## Crystals of two elements and their calculated volume per atom and density

For 12 crystals of two elements, the table reports volume per atom and density as obtained from calculations with PBEsol. These calculations were carried out in VASP. Mean atomic masses are fixed by the composition. They do not depend on the calculations.

| crystal | volume per atom (Å³) | density (g/cm³) | mean atomic mass (u) |
|---|---|---|---|
| LuTl3 (Cu3Au type) | 25.1 | 13.02 | 197.0 |
| HgTe (P3_221) | 29.9 | 9.10 | 164.1 |
| InTe (I4/mcm) | 30.6 | 6.59 | 121.2 |
| MnSb (rock salt) | 20.5 | 7.17 | 88.3 |
| Hf2Si3 (P1) | 18.4 | 7.96 | 88.2 |
| GaAs (wurtzite) | 22.7 | 5.30 | 72.3 |
| HfO2 (I-42d) | 21.5 | 5.42 | 70.2 |
| AgO (CsCl type) | 11.3 | 9.08 | 61.9 |
| MoS2 (Pnnm) | 15.9 | 5.57 | 53.4 |
| NiSi (P1) | 11.5 | 6.29 | 43.4 |
| Ti3O4 (I4/mmm) | 9.7 | 5.06 | 29.7 |
| SiC3 (Cm) | 8.1 | 3.27 | 16.0 |

- Across the table, the volume per atom is largest for InTe and smallest for SiC3. The two values are 30.6 Å³ and 8.1 Å³.
- Crystals with a higher mean atomic mass tend to have a larger volume per atom.
- A counterexample is found in LuTl3 and InTe. With 197.0 u against 121.2 u, LuTl3 has the higher mean atomic mass. With 25.1 Å³ against 30.6 Å³, its volume per atom is still smaller than that of InTe.
- Crystals that contain silicon number 3 in this table. Their mean volume per atom is 12.7 Å³, compared with 20.8 Å³ for the others.